### Computed values for crystals of space group R-3m: density, minimum direct gap and formation energy

This table lists the density, minimum direct gap and formation energy of 11 crystals of space group R-3m. All values were calculated with PBEsol in the unnamed code.

```
crystal     density (g/cm³)  minimum direct gap (eV)  formation energy (eV/atom)
LiScO2                2.825                    3.844                      -2.901
Cs3RbI2Br2            3.797                    3.807                      -1.786
Mg6CdO7               4.451                    2.562                      -2.501
InP                   4.749                    0.560                      -0.110
Mg3ZnGe2O8            4.807                    2.347                      -2.194
BaNiF6                4.822                    1.443                      -2.479
Si3Ge3N8              5.390                    1.647                      -0.547
ScAgO2                5.673                    2.689                      -2.324
InCuO2                6.404                    0.699                      -1.155
YGaN2                 6.565                    1.917                      -0.897
AlIn3N4               7.723                    0.862                      -0.111
```

A rough rule holds in this set. A larger minimum direct gap tends to come with a lower formation energy. Treat it as a tendency only. The trend does not hold for every pair. Compare Cs3RbI2Br2 with BaNiF6. The minimum direct gap of Cs3RbI2Br2 is 3.807 eV, that of BaNiF6 is 1.443 eV. But the formation energy of Cs3RbI2Br2 is higher, at -1.786 eV/atom against -2.479 eV/atom. In this set, LiScO2 has the largest minimum direct gap: 3.844 eV. InP lies at the other end, with 0.560 eV. In this table, 3 crystals contain indium. Their mean minimum direct gap is 0.707 eV. The remaining crystals average 2.532 eV.